Point defects in crystals that contain selenium: density of states near the Fermi level and distance to the site's neighbours

The table below lists the density of states near the Fermi level and distance to the site's neighbours of 9 point defects in crystals that contain selenium, all calculated with PBE in VASP 6.6.1.

| crystal | crystal structure | defect | DOS within 0.4 eV of the Fermi level (states/eV per atom) | mean distance to neighbours (Å) |
|---|---|---|---|---|
| ScBSe3 | I-4m2 | Si-doped, −1.5% biaxial strain in the (001) plane, cell of 25 atoms | 0.2 | 2.366 |
| IrTeSe | R3 | P-doped, cell of 24 atoms | 0.6 | 2.448 |
| NbWSe2S2 | – | 8.33% As, sheet | 0.5 | 2.632 |
| PdPtTe2Se2 | Pm | I-doped, cell of 24 atoms | 0.4 | 2.722 |
| Cd3Se2S | P-3m1 | In-doped, cell of 24 atoms | 0.1 | 2.844 |
| HgPt2Se3 | P-3m1 | 25% Sb | 0.2 | 3.020 |
| MgCdSn2Se4 | Cmmm | 12.5% Cl | 0.2 | 3.035 |
| Cd3TeSe2 | P-3m1 | Bi-doped, cell of 24 atoms | 0.3 | 3.118 |
| LaSe | rock salt | I-doped, cell of 32 atoms | 0.6 | 3.193 |

In this table the distance to the site's neighbours and the density of states near the Fermi level show no clear relation to each other.